# Computed change in volume per atom, distance to the site's neighbours and maximum gap near the Fermi level for a set of germanium-doped crystals

The change in volume per atom, distance to the site's neighbours and maximum gap near the Fermi level in this table belong to 8 germanium-doped crystals and result from calculations with r2SCAN in VASP.

```
crystal,crystal structure,defect,change in volume (%),mean distance to neighbours (Å),max. gap near the Fermi level (eV)
Na3BiSe4,I-43m,"Ge-doped, cell of 32 atoms",-2.641,2.370,1.40
PbSe,rock salt,"Ge-doped, cell of 32 atoms",-0.449,3.021,0.63
CdP2,Pna2_1,"Ge-doped, cell of 24 atoms",1.312,2.307,1.19
Al5GaAs2P4,Cm,"Ge-doped, cell of 36 atoms",0.879,2.436,1.56
Pb3O4,Pbam,"Ge-doped, cell of 28 atoms",-0.079,2.452,1.20
Si3N4,P6_3/m,"Ge-doped, cell of 28 atoms",1.452,1.821,4.71
AlGa4As5,Imm2,"Ge-doped, cell of 30 atoms",1.192,2.512,0.87
Mg2InSbN4,Pmn2_1,"Ge-doped, cell of 32 atoms",-1.486,1.877,1.53
```

As the distance to the site's neighbours rises, the maximum gap near the Fermi level tends to fall. Ge-doped Al5GaAs2P4 does not fit this tendency: its distance to the site's neighbours is larger than that of Ge-doped CdP2 (2.436 Å against 2.307 Å), yet its maximum gap near the Fermi level is larger, 1.56 eV against 1.19 eV. The maximum gap near the Fermi level is largest for Ge-doped Si3N4, at 4.71 eV, and smallest for Ge-doped PbSe, at 0.63 eV.